Here are 10 crystals that contain silicon. The columns show minimum direct gaps. These are calculated values. The method is G0W0@PBE, and the program is VASP 6.6.1. Before these calculations, the structures were relaxed. The method for that step was PBEsol. The mean atomic mass comes straight from the chemical formula. It is not part of the calculations.

<table>
<tr><th>crystal</th><th>mean atomic mass (u)</th><th>minimum direct gap (eV)</th></tr>
<tr><td>Os4Si3Ge (R3)</td><td>114.73</td><td>0.8</td></tr>
<tr><td>Si2Ge3Sn (Imm2)</td><td>65.46</td><td>1.0</td></tr>
<tr><td>Si2PbC3 (P3m1)</td><td>49.90</td><td>2.1</td></tr>
<tr><td>SiSe2 (P3_121)</td><td>62.01</td><td>2.5</td></tr>
<tr><td>SiPbO4 (I-4)</td><td>49.88</td><td>4.0</td></tr>
<tr><td>Ti2SiGeN4O2 (P1)</td><td>28.45</td><td>4.4</td></tr>
<tr><td>YNbSi2O8 (I-4)</td><td>30.50</td><td>4.5</td></tr>
<tr><td>SiGe3O8 (C2/m)</td><td>31.16</td><td>4.6</td></tr>
<tr><td>SnSiO4 (I-4)</td><td>35.13</td><td>6.2</td></tr>
<tr><td>SiO2 (P3_121)</td><td>20.03</td><td>9.2</td></tr>
</table>

The top value of the minimum direct gap belongs to SiO2: 9.2 eV. The bottom value belongs to Os4Si3Ge: 0.8 eV. Compare the minimum direct gap with the mean atomic mass. Crystals with a larger minimum direct gap mostly have a lower mean atomic mass. This is a tendency, not a rule. An exception is SnSiO4 compared with Ti2SiGeN4O2. Its minimum direct gap is larger: 6.2 eV versus 4.4 eV. Its mean atomic mass is higher: 35.13 u versus 28.45 u.